I ran HSE06 calculations in the unnamed code for 8 crystals of two elements, and the table collects the resulting density and degree of spin polarisation near the Fermi level.

```
crystal   structure  density (g/cm³)  degree of spin polarisation (%)
VRh       CsCl type            9.057                               83
FeSb         P6/mmm            7.449                               17
Fe7Co         Fm-3m            7.388                               64
LiNi8        I4/mmm            7.953                               39
MoO2       P4_2/mnm            6.279                              100
Fe3Pt    Cu3Au type           11.152                               78
CoMo      CsCl type            9.527                                8
Fe3As      P6_3/mmc            7.685                               28
```

At the top end of the degree of spin polarisation near the Fermi level column sits MoO2 with 100 %. At the bottom end sits CoMo with 8 %. The degree of spin polarisation near the Fermi level does not say much about the density here. The two do not follow any clear pattern.